For this table I ran the unnamed code with PBEsol on 12 films with (10-10) faces and took their electron affinity and surface energy from the output.

| crystal | crystal structure | film | electron affinity (eV) | surface energy (J/m²) |
|---|---|---|---|---|
| CsCaBr3(10-10) | P6_3/mmc | 20.0 Å | 1.91 | 0.1 |
| K2TiF6(10-10) | P-3m1 | 4.9 Å | 2.31 | 0.2 |
| LiAgCl2(10-10) | R-3m | 7.5 Å | 4.13 | 0.3 |
| PbSnS2(10-10) | R-3m | 4.8 Å | 4.07 | 0.3 |
| Li2HCl(10-10) | R-3m | 3.8 Å | 2.19 | 0.3 |
| In2S3(10-10) | R-3c | 7.6 Å | 4.83 | 0.3 |
| Sn3Te2S(10-10) | P-3m1 | 7.5 Å | 4.45 | 0.4 |
| K2Ge2Pb2O7(10-10) | P-3 | 15.0 Å | 2.29 | 0.6 |
| SrNiO3(10-10) | P6_3mc | 18.5 Å | 3.08 | 0.6 |
| LaYO3(10-10) | R32 | 3.5 Å | 1.73 | 0.7 |
| AlAgO2(10-10) | P6_3/mmc | 7.5 Å | 4.06 | 1.0 |
| Hf3As2S3(10-10) | P-62m | 6.2 Å | 3.57 | 1.7 |

Electron affinity and surface energy don't seem to be connected here in any obvious way. Hf3As2S3(10-10) comes out on top in surface energy at 1.7 J/m², while CsCaBr3(10-10) sits at the bottom with 0.1 J/m². LiAgCl2(10-10) and AlAgO2(10-10) have nearly the same electron affinity (4.13 eV and 4.06 eV), but their surface energies differ clearly: 0.3 J/m² and 1.0 J/m².